In a series of ABINIT calculations with PBEsol, the mean nearest-neighbour distance and density were determined for 18 crystals that contain yttrium, and the table summarizes the outcome. No calculation was needed for the mean atomic mass, which is obtained directly from the chemical formula.

```
crystal	structure	mean nearest-neighbour distance (Å)	mean atomic mass (u)	density (g/cm³)
YAg	CsCl type	3.1025	98.4	7.11
YB12	Fm-3m	1.7944	16.8	3.50
Y2Al3N5	Immm	2.1266	32.9	4.95
Lu2YScO6	R32	2.0791	58.0	6.96
LuY2B6	R-3m	2.1231	46.4	6.69
YAlO3	R-3	1.9653	32.8	4.87
YAl5N6	P-3m1	2.0786	25.7	4.60
Y2VAlO7	Cm	1.8214	33.4	3.99
YTaO4	I4_1/a	1.9497	55.6	7.65
YZn	CsCl type	3.0494	77.1	5.87
YIn3	Cu3Au type	3.2296	108.3	7.55
YGaP2	P-4m2	2.4762	55.1	3.66
LuYAl2O6	R3	1.9929	41.4	6.21
CaY2Te2Se2	P2/m	2.8832	90.1	4.92
LuYH6O6	P-6	1.1707	26.1	5.30
LuYAl2O6	R32	1.9465	41.4	6.93
YCu	CsCl type	2.9646	76.2	6.31
YTaO4	P2_1	2.0286	55.6	7.92
```

The mean nearest-neighbour distance of YIn3, 3.2296 Å, is the largest in the set, whereas that of LuYH6O6, 1.1707 Å, is the smallest. On the whole, the mean atomic mass is higher where the mean nearest-neighbour distance is larger, even if not every pair of crystals follows this pattern. One pair that departs from this trend is Y2Al3N5 and YTaO4 (I4_1/a). Although the mean nearest-neighbour distance of Y2Al3N5 is larger (2.1266 Å compared with 1.9497 Å), its mean atomic mass of 32.9 u is lower than the 55.6 u found for YTaO4 (I4_1/a).